The calculations used SevenNet-l3i5 as implemented in SevenNet. They were carried out for 13 crystals of space group F-43m. The table gives the resulting density and volume per atom. Mean atomic masses come from the formulas alone. No calculation was needed for them.

| crystal | density (g/cm³) | volume per atom (Å³) | mean atomic mass (u) |
|---|---|---|---|
| Li2PtSb | 8.54 | 16.08 | 82.7 |
| LiHf4CuS8 | 6.10 | 20.25 | 74.4 |
| LiAlCo4Se8 | 5.68 | 18.84 | 64.4 |
| BaSrHfSnO6 | 7.13 | 14.40 | 61.8 |
| CaFePbBiO6 | 7.32 | 13.79 | 60.8 |
| Mn2RuSi | 8.17 | 12.15 | 59.8 |
| Ga8AsP7 | 4.17 | 21.12 | 53.1 |
| BaSrZrSnO6 | 6.01 | 14.67 | 53.1 |
| SrZrTiPbO6 | 6.50 | 13.54 | 53.0 |
| BaSrTiSnO6 | 6.00 | 13.49 | 48.8 |
| KLiTaNbO6 | 5.36 | 12.89 | 41.6 |
| Al2AsP | 3.01 | 22.02 | 40.0 |
| MgAl4CdO8 | 4.27 | 10.36 | 26.6 |

The mean atomic mass and the density tend to rise together. This holds for most, though not necessarily all, entries. Compare LiHf4CuS8 with Mn2RuSi. LiHf4CuS8 has the higher mean atomic mass of the two, 74.4 u against 59.8 u. Its density is still lower, 6.10 g/cm³ against 8.17 g/cm³. This pair is an exception.

LiHf4CuS8 has the heavier atoms of the two. It is nevertheless the less dense one. Its atoms take up more room: 20.25 Å³ against 12.15 Å³ for Mn2RuSi. Density is mean atomic mass over volume per atom. The larger volume therefore explains the difference. The mean density is 4.32 g/cm³ for the 3 crystals that contain aluminium. For the rest it is 6.53 g/cm³.